The table below lists change in volume per atom and distance to the site's neighbours for 7 rhodium-doped crystals, calculated with rVV10 in the unnamed code.

<table>
<tr><th>crystal</th><th>crystal structure</th><th>defect</th><th>change in volume (%)</th><th>mean distance to neighbours (Å)</th></tr>
<tr><td>VPt3S8</td><td>P-3m1</td><td>Rh-doped, cell of 36 atoms</td><td>-1.6</td><td>2.397</td></tr>
<tr><td>GeSb2Te4</td><td>R3m</td><td>Rh-doped, cell of 49 atoms</td><td>-1.7</td><td>2.757</td></tr>
<tr><td>GeSe</td><td>Pnma</td><td>Rh-doped, cell of 32 atoms</td><td>-2.5</td><td>2.567</td></tr>
<tr><td>HfS2</td><td>CdI2 type</td><td>Rh-doped, cell of 27 atoms</td><td>-3.1</td><td>2.485</td></tr>
<tr><td>SnSe2</td><td>CdI2 type</td><td>Rh-doped, cell of 27 atoms</td><td>-3.3</td><td>2.558</td></tr>
<tr><td>SnS2</td><td>CdI2 type</td><td>Rh-doped, cell of 27 atoms</td><td>-3.6</td><td>2.427</td></tr>
<tr><td>InSe</td><td>R3m</td><td>Rh-doped, cell of 28 atoms</td><td>-3.8</td><td>2.647</td></tr>
</table>

The largest change in volume per atom in the table belongs to Rh-doped VPt3S8 (-1.6 %), the smallest to Rh-doped InSe (-3.8 %). There is no discernible trend of change in volume per atom with distance to the site's neighbours among these entries.